Longitudinal speed of sound, volume per atom and transverse speed of sound for a set of crystals that contain cadmium

For 14 crystals that contain cadmium we computed the longitudinal speed of sound, volume per atom and transverse speed of sound at the PET-MAD-S 1.6 level in UPET 0.3.1. The results are given in the following table.

<table>
<tr><th>crystal</th><th>structure</th><th>longitudinal speed of sound (km/s)</th><th>volume per atom (Å³)</th><th>transverse speed of sound (km/s)</th></tr>
<tr><td>ZnCd2Te3</td><td>I-4m2</td><td>3.317</td><td>32.84</td><td>1.696</td></tr>
<tr><td>ZnCdSnPbAs4</td><td>I-4</td><td>3.801</td><td>27.48</td><td>2.035</td></tr>
<tr><td>Zn3Cd3Se2S4</td><td>P3m1</td><td>4.316</td><td>23.44</td><td>2.100</td></tr>
<tr><td>Cd2Hg5Se7</td><td>R3m</td><td>2.995</td><td>29.53</td><td>1.354</td></tr>
<tr><td>Sr3CdF8</td><td>C2/m</td><td>4.997</td><td>15.34</td><td>2.444</td></tr>
<tr><td>ZnCdTe2</td><td>Pmc2_1</td><td>3.344</td><td>31.71</td><td>1.675</td></tr>
<tr><td>HfCdMoO6</td><td>P312</td><td>5.171</td><td>12.73</td><td>2.560</td></tr>
<tr><td>Mg2ZnCdTe4</td><td>Cm</td><td>3.541</td><td>32.65</td><td>1.803</td></tr>
<tr><td>InCd2AgS4</td><td>Pmn2_1</td><td>3.978</td><td>25.02</td><td>1.685</td></tr>
<tr><td>ZnCd2Se3</td><td>I-4m2</td><td>3.778</td><td>26.67</td><td>1.898</td></tr>
<tr><td>CdHg2SnTe4</td><td>Pmmm</td><td>3.010</td><td>29.25</td><td>1.540</td></tr>
<tr><td>Y3CdN</td><td>Pm-3m</td><td>5.395</td><td>22.22</td><td>3.181</td></tr>
<tr><td>Sc3CdC</td><td>Pm-3m</td><td>6.457</td><td>18.56</td><td>4.053</td></tr>
<tr><td>CdS</td><td>zinc blende</td><td>4.107</td><td>25.37</td><td>1.747</td></tr>
</table>

Crystals with a higher longitudinal speed of sound tend to have a smaller volume per atom, though not in every case. One exception is Mg2ZnCdTe4 compared with CdHg2SnTe4: Mg2ZnCdTe4 has the higher longitudinal speed of sound of the two (3.541 km/s against 3.010 km/s), yet its volume per atom is larger (32.65 Å³ against 29.25 Å³). Looking at the volume per atom, ZnCd2Te3 comes out on top with 32.84 Å³, and HfCdMoO6 comes last with 12.73 Å³. On average, the volume per atom is 31.61 Å³ for the 4 crystals that contain tellurium and 22.64 Å³ for all others.